**The change in volume per atom and distance to the site's neighbours of indium-doped crystals**

Below you will find 8 indium-doped crystals. Their change in volume per atom and distance to the site's neighbours were calculated with PBEsol, and the unnamed code was the program used.

```
crystal     crystal structure                                                             defect  change in volume (%)  mean distance to neighbours (Å)
CoSi                    P2_13                                         In-doped, cell of 32 atoms                  4.26                             2.65
Si5Ge5SnC                  Pm                                         In-doped, cell of 24 atoms                  2.42                             2.52
ZrHfTi2Se8               Pmm2                                         In-doped, cell of 24 atoms                  2.36                             2.74
NiSi                    P2_13                                         In-doped, cell of 32 atoms                  2.31                             2.56
SiGe9                     R3m                                         In-doped, cell of 40 atoms                  1.48                             2.57
Ti                        hcp                                         In-doped, cell of 36 atoms                  0.63                             2.90
CaHg                     Cmmm  In-doped, +1% biaxial strain in the (110) plane, cell of 32 atoms                  0.21                             3.28
La3SnO3                  C2/m                                         In-doped, cell of 28 atoms                 -0.12                             3.84
```

Next, compare change in volume per atom and distance to the site's neighbours. In this table, a larger change in volume per atom usually goes along with a smaller distance to the site's neighbours. Looking closely, In-doped CoSi and In-doped NiSi do not fit the pattern. The change in volume per atom is 4.26 % for In-doped CoSi and 2.31 % for In-doped NiSi, while the distance to the site's neighbours is 2.65 Å for In-doped CoSi and 2.56 Å for In-doped NiSi, so the distance to the site's neighbours of In-doped CoSi is larger. Among these crystals, In-doped La3SnO3 has the largest distance to the site's neighbours (3.84 Å). The smallest value, 2.52 Å, is found for In-doped Si5Ge5SnC.